The following shear modulus and volume per atom of 11 crystals of space group I-42m come from calculations I ran in UPET with PET-OMat-S. The mean atomic mass column comes from the formula alone, not from the calculations.

| crystal | shear modulus (GPa) | volume per atom (Å³) | mean atomic mass (u) |
|---|---|---|---|
| In2CdSnP4 | 31 | 26.331 | 73.08 |
| ZnCdHg2Te4 | 15 | 34.797 | 136.17 |
| Mg2GaAgSe4 | 16 | 26.334 | 67.76 |
| BeAl2SiP4 | 57 | 18.868 | 26.87 |
| BeAl2SiAs4 | 47 | 21.466 | 48.84 |
| NbCu3Se4 | 15 | 22.269 | 74.93 |
| BeAl2SiN4 | 141 | 9.588 | 18.39 |
| Nb3P | 68 | 16.675 | 77.42 |
| Na4Zn3HgAs4 | 16 | 21.927 | 65.70 |
| Ag3AsSe4 | 12 | 26.900 | 89.30 |
| AlGaIn10N12 | 61 | 15.186 | 58.87 |

Crystals with a higher shear modulus mostly have a smaller volume per atom. Mg2GaAgSe4 goes against this. Its shear modulus is higher than that of NbCu3Se4 (16 GPa against 15 GPa), yet its volume per atom is larger (26.334 Å³ against 22.269 Å³).